Computed lattice parameter b and phonon-limited resistivity at 300 K for crystals of space group Immm

We calculated the lattice parameter b and phonon-limited resistivity at 300 K of 9 crystals of space group Immm with r2SCAN in the unnamed plane-wave code. The table collects the results.

```
crystal    b (Å)  resistivity from phonons at 300 K (μΩ cm)
Au2Pt     4.0634                                          3
Nb2NiSi2  5.0375                                         25
Zr3CN2    4.6205                                         14
Hf3CN2    4.5563                                         13
Ti3CN2    4.2548                                         16
Hf2AlSi2  5.5674                                         23
Nb2CoSi2  5.0233                                         30
Lu2AlSi2  5.6237                                         21
HfTi2C3   4.4531                                         15
```

As a tendency, a higher phonon-limited resistivity at 300 K is found together with a larger lattice parameter b. One exception is Lu2AlSi2, whose lattice parameter b (5.6237 Å) is larger than that of Nb2CoSi2 (5.0233 Å) while its phonon-limited resistivity at 300 K (21 μΩ cm) is lower than that of Nb2CoSi2 (30 μΩ cm). The phonon-limited resistivity at 300 K ranges from 3 μΩ cm for Au2Pt to 30 μΩ cm for Nb2CoSi2. Crystals that contain silicon (4 in the table) average 25 μΩ cm in phonon-limited resistivity at 300 K, the others 12 μΩ cm. In the series Ti3CN2 16 μΩ cm, Zr3CN2 14 μΩ cm, Hf3CN2 13 μΩ cm, one element moves down its group and the phonon-limited resistivity at 300 K decreases at each step.